Point defects in crystals that contain tellurium, substitution energy and change in volume per atom

Table of substitution energy and change in volume per atom for 11 point defects in crystals that contain tellurium. The calculations were done in VASP 6.6.1 with r2SCAN+rVV10.

| crystal | crystal structure | defect | substitution energy (eV) | change in volume (%) |
|---|---|---|---|---|
| SnPbTe2 | Amm2 | Ga-doped, cell of 24 atoms | 0.63 | -1.212 |
| MoTe2 | P6_3/mmc | Lu-doped, cell of 24 atoms | -0.31 | 2.332 |
| GeSb2Te4 | R3m | Sn-doped, cell of 28 atoms | -0.37 | -1.032 |
| GeSb4Te7 | P-3m1 | Bi-doped, cell of 48 atoms | -0.30 | 0.341 |
| NiTeSe | P3m1 | Co-doped, cell of 27 atoms | 0.05 | 0.069 |
| AlAgSb2Te5 | P3m1 | Ge-doped, cell of 36 atoms | 0.68 | 0.584 |
| GeBi2Te4 | R-3m | Sb-doped, cell of 28 atoms | 0.86 | -1.627 |
| Sc2Ge2Te5 | P-3m1 | Sb-doped, cell of 36 atoms | 0.64 | -0.838 |
| WTe2 | P6_3/mmc | Bi-doped, cell of 24 atoms | 1.67 | 0.194 |
| Mo2Te2SeS | P3m1 | Sb-doped, cell of 24 atoms | 3.43 | 4.434 |
| Sb2Te3 | R-3m | Bi-doped, cell of 35 atoms | -0.32 | 0.516 |

We see no clear connection between change in volume per atom and substitution energy for these crystals.